# Computed formation energy, band gap and effective electron mass of crystals of space group C2/m that contain oxygen

r2SCAN calculations in VASP supplied the formation energy, band gap and effective electron mass of the 16 crystals of space group C2/m that contain oxygen in the following table. The mean atomic mass is fixed by the composition and is not an outcome of the calculations.

```json
[
  {"crystal": "Si3GeO8", "mean atomic mass (u)": 23.7, "formation energy (eV/atom)": -2.64, "band gap (eV)": 4.8, "electron mass (mₑ)": 0.47},
  {"crystal": "ZrHfGe2O8", "mean atomic mass (u)": 45.2, "formation energy (eV/atom)": -2.59, "band gap (eV)": 2.6, "electron mass (mₑ)": 1.01},
  {"crystal": "LaGaAu2O4", "mean atomic mass (u)": 83.3, "formation energy (eV/atom)": -1.75, "band gap (eV)": 1.3, "electron mass (mₑ)": 0.33},
  {"crystal": "Mg3Zn2O5", "mean atomic mass (u)": 28.4, "formation energy (eV/atom)": -2.45, "band gap (eV)": 3.5, "electron mass (mₑ)": 0.31},
  {"crystal": "Mg4Zn2CdO7", "mean atomic mass (u)": 32.3, "formation energy (eV/atom)": -2.31, "band gap (eV)": 2.3, "electron mass (mₑ)": 0.29},
  {"crystal": "YGaO3", "mean atomic mass (u)": 41.3, "formation energy (eV/atom)": -2.88, "band gap (eV)": 4.1, "electron mass (mₑ)": 0.41},
  {"crystal": "In4GeO8", "mean atomic mass (u)": 50.8, "formation energy (eV/atom)": -1.74, "band gap (eV)": 1.7, "electron mass (mₑ)": 0.23},
  {"crystal": "Mg4HfSnO8", "mean atomic mass (u)": 37.3, "formation energy (eV/atom)": -2.94, "band gap (eV)": 3.8, "electron mass (mₑ)": 0.38},
  {"crystal": "Li2GaInO4", "mean atomic mass (u)": 32.8, "formation energy (eV/atom)": -2.07, "band gap (eV)": 3.6, "electron mass (mₑ)": 0.38},
  {"crystal": "Al3GaCu4O8", "mean atomic mass (u)": 33.3, "formation energy (eV/atom)": -2.13, "band gap (eV)": 2.0, "electron mass (mₑ)": 0.63},
  {"crystal": "ZrSi3O8", "mean atomic mass (u)": 25.3, "formation energy (eV/atom)": -2.97, "band gap (eV)": 3.6, "electron mass (mₑ)": 1.30},
  {"crystal": "GaInAg2O4", "mean atomic mass (u)": 58.0, "formation energy (eV/atom)": -1.33, "band gap (eV)": 0.8, "electron mass (mₑ)": 0.32},
  {"crystal": "ScInCu2O4", "mean atomic mass (u)": 43.9, "formation energy (eV/atom)": -1.97, "band gap (eV)": 1.5, "electron mass (mₑ)": 0.53},
  {"crystal": "YCu3Bi2O6", "mean atomic mass (u)": 66.1, "formation energy (eV/atom)": -1.50, "band gap (eV)": 1.9, "electron mass (mₑ)": 1.53},
  {"crystal": "Y4SiO8", "mean atomic mass (u)": 39.4, "formation energy (eV/atom)": -3.52, "band gap (eV)": 4.1, "electron mass (mₑ)": 0.57},
  {"crystal": "KTlO", "mean atomic mass (u)": 86.5, "formation energy (eV/atom)": -1.13, "band gap (eV)": 1.5, "electron mass (mₑ)": 0.41}
]
```

Si3GeO8 shows the largest band gap in the table (4.8 eV), GaInAg2O4 the smallest (0.8 eV). Sorting the table by band gap shows the formation energy decreasing for the most part.

Si3GeO8 and ZrSi3O8 do not fit the pattern. With 4.8 eV, Si3GeO8 has a larger band gap than ZrSi3O8 with 3.6 eV, yet the formation energy of Si3GeO8 (-2.64 eV/atom) is higher than that of ZrSi3O8 (-2.97 eV/atom). Dividing the table by whether the crystals contain silicon gives a mean band gap of 4.2 eV for the 3 that do and 2.4 eV for those that do not.